**Computed distance to the site's neighbours and change in volume per atom of point defects in crystals that contain arsenic**

We calculated distance to the site's neighbours and change in volume per atom for 12 point defects in crystals that contain arsenic with PBE in the unnamed plane-wave code, and the results are collected in the table below.

```
crystal	crystal structure	defect	mean distance to neighbours (Å)	change in volume (%)
SrPd2As2	P4/mmm	25% In	2.7776	6.0
In2AsP	R3m	Se-doped, cell of 28 atoms	2.7673	1.4
CdGeAs2	Amm2	25% In	2.7162	1.3
In4Sb3As	P-43m	Sn-doped, cell of 32 atoms	2.8497	0.7
Ta2AsP	Imm2	Se-doped, cell of 36 atoms	2.6162	0.6
Ga2InAs2P	P3m1	5.56% Si	2.3959	0.2
TaNb3AsP3	Pmm2	8.33% S	2.5508	-0.2
Y4As3F3	P2/m	8.33% O	1.9933	-0.4
Ga2SbAs	P-4m2	Zn-doped, cell of 32 atoms	2.5607	-0.4
GaAs	zinc blende	Fe-doped, cell of 32 atoms	2.4022	-0.6
Al4Ga4Sb5As3	Cm	Zn-doped, cell of 32 atoms	2.5934	-0.6
InAs	zinc blende	12.5% Si	2.5052	-2.0
```

In most cases a larger distance to the site's neighbours goes along with a larger change in volume per atom. Zn-doped Al4Ga4Sb5As3 and Ga2InAs2P with 5.56% Si are a case where it does not hold. Zn-doped Al4Ga4Sb5As3 has 2.5934 Å for distance to the site's neighbours and Ga2InAs2P with 5.56% Si has 2.3959 Å, yet the change in volume per atom of Zn-doped Al4Ga4Sb5As3 is smaller, at −0.6 % against 0.2 %. SrPd2As2 with 25% In comes out on top for change in volume per atom with 6.0 %, while InAs with 12.5% Si sits at the bottom with −2.0 %. Close distance to the site's neighbours values do not guarantee close change in volume per atom values. SrPd2As2 with 25% In and Se-doped In2AsP sit at 2.7776 Å and 2.7673 Å for distance to the site's neighbours, but at 6.0 % and 1.4 % for change in volume per atom.